Fermi velocity and density of states near the Fermi level across crystals that contain copper, calculated values

For 9 crystals that contain copper I calculated the Fermi velocity and density of states near the Fermi level with PBEsol in CP2K. The results are in the table that follows. The crystal structures were relaxed beforehand with r2SCAN.

```
crystal            mean Fermi velocity (×10⁵ m/s)  DOS within 0.2 eV of the Fermi level (states/eV per atom)
ZnCu2 (I4/mmm)                              10.92                                                        0.3
ZrCuN2 (P3m1)                                2.41                                                        0.9
CdCu2 (I4/mmm)                              10.98                                                        0.3
AlNi2Cu (P4/mmm)                             4.57                                                        0.2
TiCu2Mo (P4mm)                               2.07                                                        1.1
LiCu3 (I4/mmm)                               8.76                                                        0.3
TiAlCu2 (Heusler)                            5.07                                                        0.4
Zn2CuPd (P4/mmm)                             8.71                                                        0.3
CuAuBr2 (R-3m)                               3.26                                                        0.4
```

Density of states near the Fermi level and Fermi velocity broadly move in opposite directions. Most crystals with a higher density of states near the Fermi level have a lower Fermi velocity. An example against the trend: ZnCu2 has a higher density of states near the Fermi level than AlNi2Cu, 0.3 states/eV per atom compared with 0.2 states/eV per atom, and still a higher Fermi velocity, 10.92 ×10⁵ m/s compared with 4.57 ×10⁵ m/s. No crystal in the table exceeds CdCu2 in Fermi velocity (10.98 ×10⁵ m/s), and none falls below TiCu2Mo (2.07 ×10⁵ m/s).